**Table of band gap, layer spacing, energy above the bulk and mean nearest-neighbour distance for sheets that contain chlorine**

The following values of band gap, layer spacing, energy above the bulk and mean nearest-neighbour distance were obtained from PBE+D3(BJ) calculations in the unnamed plane-wave code for 10 sheets that contain chlorine.

\begin{tabular}{lrrrrr}
\hline
crystal & form & band gap (eV) & layer spacing (Å) & energy above the bulk (J/m²) & mean nearest-neighbour distance (Å) \\
\hline
MgCl2 & 4 layers & 5.70 & 5.853 & 0.205 & 2.51 \\
AlCl3 & 4 layers & 5.19 & 5.873 & 0.193 & 2.33 \\
MgCdCl4 & 2 layers & 4.10 & 5.887 & 0.199 & 2.54 \\
CdCl2 & 4 layers & 3.60 & 5.869 & 0.199 & 2.65 \\
NaNbCl6 & 2 layers & 2.29 & 9.461 & 0.223 & 2.42 \\
Ti2BrN2Cl & 2 layers & 0.20 & 8.023 & 0.297 & 2.17 \\
CuCl2 & 2 layers & 0.16 & 5.753 & 0.222 & 2.28 \\
Zn2NCl & 2 layers & 0.00 & 6.491 & 0.377 & 2.05 \\
YZrCl2 & 2 layers & 0.00 & 9.107 & 0.289 & 2.69 \\
TaAsCl & 2 layers & 0.00 & 6.959 & 0.552 & 2.59 \\
\hline
\end{tabular}

Of all crystals listed, YZrCl2 has the largest mean nearest-neighbour distance (2.69 Å), while Zn2NCl has the smallest (2.05 Å). Knowing the energy above the bulk of a crystal in this table gives no clear indication of its mean nearest-neighbour distance.